Calculated outward shift of the neighbours and defect formation energy of point defects in crystals that contain gallium

Here are the outward shift of the neighbours and defect formation energy of 13 point defects in crystals that contain gallium, as obtained from PET-OMat-S calculations with UPET.

\begin{tabular}{lrrrr}
\hline
crystal & crystal structure & defect & mean outward shift of neighbours (Å) & defect formation energy (eV) \\
\hline
Al2Ga4SbP5 & Cm & Sb-on-Ga antisite (site 2 of 4), cell of 24 atoms & 0.2 & 2.5 \\
Ga3In3Sb4P2 & C222 & P vacancy (site 1 of 2), cell of 23 atoms & 0.1 & 1.6 \\
Ga3AlAs4 & Pm-3m & As-on-Al antisite, cell of 32 atoms & 0.0 & 0.7 \\
Al3Ga2Sb2As3 & R3m & Al-on-Sb antisite (next to 3 Al and 1 Ga), cell of 30 atoms & -0.1 & 1.8 \\
GaB2AsN2 & Cm & B vacancy (2-fold site), cell of 35 atoms & 0.4 & 0.5 \\
Ga2In3Sb2P3 & R3m & Ga-on-In antisite (next to 4 Sb), cell of 30 atoms & -0.1 & -0.4 \\
GaInAsP & Pmm2 & Ga vacancy (site 2 of 3), cell of 23 atoms & -0.1 & 3.5 \\
GaGeTe & – & Te vacancy, sheet, cell of 23 atoms & -0.2 & 2.4 \\
Ga3AlN4 & P-43m & Ga-on-Al antisite, cell of 32 atoms & 0.1 & 1.9 \\
GaIn2N3 & P3m1 & In vacancy (site 3 of 4), cell of 35 atoms & 0.2 & 5.9 \\
ScGaO3 & R32 & Ga vacancy, cell of 39 atoms & 0.2 & 8.5 \\
GaCuS2 & I-42d & Cu vacancy, cell of 31 atoms & -0.1 & 0.4 \\
Ga3In2Sb5 & R3m & Sb vacancy (site 1 of 5), cell of 29 atoms & -0.3 & 2.5 \\
\hline
\end{tabular}

The defect formation energy does not follow the outward shift of the neighbours in any clear way across these crystals. Of all entries, the Ga vacancy in ScGaO3 has the highest defect formation energy (8.5 eV), while the defect formation energy of the Ga-on-In antisite in Ga2In3Sb2P3 is lowest (-0.4 eV).